The table below lists net spin moment per atom and formation energy for 14 crystals of space group I4/mmm. All values were calculated with PBE in Quantum ESPRESSO 7.5.

```
crystal,net moment per atom (μB),formation energy (eV/atom)
Ba2Tl2CuO6,0.0,-1.3906
AlNi12SiGe2,0.0,-0.3531
Sr2VO4,0.1,-2.7633
Sr2RhO4,0.2,-1.9540
K2ReI4Cl2,0.3,-0.9381
K3Co2Cl7,0.5,-1.2447
SrCaFe2O4,0.8,-1.9563
Co2Cu,1.1,0.1201
Fe2Au3,1.2,0.1048
Co3Pd2,1.2,0.0278
FeCo2Ni2,1.5,0.0049
Ga2Fe9Ge,1.6,-0.0887
Fe5Cu3,1.6,0.1290
FeCo4,1.8,0.0176
```

The net spin moment per atom and the formation energy broadly rise together: where the net spin moment per atom is larger, the formation energy is mostly higher. An exception appears for SrCaFe2O4 and AlNi12SiGe2, where SrCaFe2O4 has the larger net spin moment per atom (0.8 μB against 0.0 μB) but a lower formation energy (-1.9563 eV/atom against -0.3531 eV/atom). In this set, the formation energy spans -2.7633 eV/atom (Sr2VO4) to 0.1290 eV/atom (Fe5Cu3). The 3 crystals that contain strontium have a mean formation energy of -2.2245 eV/atom, compared with -0.3283 eV/atom for the rest.